The table below lists the band gaps of 10 crystals that contain sulfur, which I calculated with PBE+D3 in CP2K 2026.2. The geometries used here come from an earlier relaxation with PBEsol, which is a different method. The mean atomic mass is taken from the formula, so it is not a calculated result like the rest of the table.

| crystal | structure | band gap (eV) | mean atomic mass (u) |
|---|---|---|---|
| In2S | Pn-3m | 0.000 | 87 |
| CuS2 | Pa-3 | 0.000 | 43 |
| Zn2Cd2SO3 | P4/mmm | 0.000 | 54 |
| ZnHg2Te2S | Imm2 | 0.000 | 126 |
| Zn3Cd2Te2S3 | R3m | 0.000 | 77 |
| KCu3S2 | C2/m | 0.473 | 49 |
| MgZn4S5 | R3m | 2.235 | 45 |
| ZnS | R3m | 2.243 | 49 |
| MgZn3S4 | I-42m | 2.448 | 44 |
| Li2S | Pn-3m | 2.922 | 15 |

If I compare two crystals from the table, the one with the larger band gap more often than not has the lower mean atomic mass. Compare ZnS and CuS2. The band gap is 2.243 eV for ZnS and 0.000 eV for CuS2, the mean atomic mass 49 u and 43 u. Here the crystal with the larger band gap has the higher mean atomic mass, contrary to the trend.